Listed below are 12 crystals of two elements together with their minimum direct gap and volume per atom, as obtained from calculations with r2SCAN in VASP.

```
crystal          minimum direct gap (eV)  volume per atom (Å³)
RuSi (P2_13)                        0.40                 13.05
Cs2O (rutile)                       0.72                 35.56
Si5Sn (Imm2)                        0.78                 22.18
Ag2Se (Cmcm)                        0.91                 22.91
Ag2Se (Pn-3m)                       1.72                 29.98
Ta3N5 (Imm2)                        1.77                 11.53
Bi2O3 (P-42_1c)                     2.02                 17.32
Lu2O3 (R3m)                         3.16                 14.32
MgO (R-3m)                          5.03                  9.31
SiO2 (I4/mmm)                       6.07                 17.43
SiO2 (Cc)                           6.34                 15.05
RbF (rock salt)                     6.47                 22.38
```

The crystals Cs2O and MgO mark the two ends of the range in volume per atom, with 35.56 Å³ and 9.31 Å³, respectively. For the crystals considered here, the volume per atom and the minimum direct gap vary largely independently of each other. With a volume per atom of 22.18 Å³, Si5Sn is nearly matched by RbF (22.38 Å³) in this respect, yet the minimum direct gap differs markedly, being 0.78 eV for Si5Sn and 6.47 eV for RbF.